Calculated mean nearest-neighbour distance, density and minimum optical phonon frequency of crystals that contain silver

We calculated the mean nearest-neighbour distance, density and minimum optical phonon frequency of 12 crystals that contain silver with PBE, using GPAW 26.7.0, and collect the results in the table below.

\begin{tabular}{lrrrr}
\hline
crystal & structure & mean nearest-neighbour distance (Å) & density (g/cm³) & min. optical phonon at Γ (cm⁻¹) \\
\hline
Cs2InAgI6 & Fm-3m & 3.2417 & 4.8 & -32.90 \\
K2AgSb & Cmcm & 3.1584 & 3.6 & 53.56 \\
Y3Ag2 & P4/mbm & 3.0877 & 6.1 & 43.91 \\
AgTe3 & Im-3m & 3.0627 & 7.1 & 51.49 \\
AlCd2Ag & F-43m & 2.9627 & 7.5 & 65.76 \\
LiAg2Sb & Heusler & 2.9303 & 7.4 & 75.92 \\
CeAg2As2 & P-3m1 & 2.7441 & 7.5 & 67.90 \\
CoAg & WC type & 2.7105 & 9.5 & 89.18 \\
AgCl & wurtzite & 2.6193 & 4.3 & 19.96 \\
AlAgSe2 & I-42d & 2.4886 & 4.8 & 28.01 \\
LaAgSeO & P3m1 & 2.4818 & 5.9 & 42.68 \\
YAgF4 & R-3m & 2.2936 & 5.0 & 58.96 \\
\hline
\end{tabular}

A higher minimum optical phonon frequency is, for most of the crystals, accompanied by a higher density. This trend is not without exceptions. K2AgSb has a higher minimum optical phonon frequency than LaAgSeO (53.56 cm⁻¹ against 42.68 cm⁻¹), yet its density is lower (3.6 g/cm³ against 5.9 g/cm³). A similar inversion also appears for YAgF4 relative to Y3Ag2: its minimum optical phonon frequency is higher (58.96 cm⁻¹ against 43.91 cm⁻¹), while its density of 5.0 g/cm³ is lower than the value of 6.1 g/cm³ obtained for Y3Ag2. Where the table lists a negative phonon frequency, the mode in question is imaginary, and the structure therefore cannot be stable in the form considered.